# Tungsten vacancies: outward shift of the neighbours, density of states near the Fermi level and maximum shift of a host atom

The table below lists the outward shift of the neighbours, density of states near the Fermi level and maximum shift of a host atom of 9 tungsten vacancies, calculated with PBEsol in the unnamed code.

```
crystal,crystal structure,defect,mean outward shift of neighbours (Å),DOS within 0.4 eV of the Fermi level (states/eV per atom),max. shift of a host atom (Å)
V4W3,I4/mmm,"W vacancy (14-fold site), cell of 34 atoms",-0.03,1.079,0.07
W4Si5Ge3,Amm2,"W vacancy (next to 6 Ge and 4 Si), cell of 23 atoms",-0.04,0.241,0.09
TaWSi4,C2/m,"W vacancy, cell of 35 atoms",-0.05,0.299,0.10
Hf3W3C5,Cm,"W vacancy (site 2 of 2), cell of 32 atoms",0.03,0.313,0.11
W2C,Pbcn,"W vacancy, cell of 23 atoms",-0.07,0.444,0.13
NbW2Mo2C5,P3m1,"W vacancy (site 2 of 2), cell of 39 atoms",0.10,0.325,0.13
WP2,C2/m,"W vacancy, cell of 35 atoms",-0.05,0.293,0.19
NbWSe2S2,–,"W vacancy, sheet, cell of 35 atoms",0.01,0.520,0.28
WSnO4,I4_1md,"W vacancy, cell of 23 atoms",0.32,0.170,0.56
```

Knowing the maximum shift of a host atom of a crystal in this table tells us little about its density of states near the Fermi level. The density of states near the Fermi level ranges from 0.170 states/eV per atom for the W vacancy in WSnO4 to 1.079 states/eV per atom for the W vacancy in V4W3.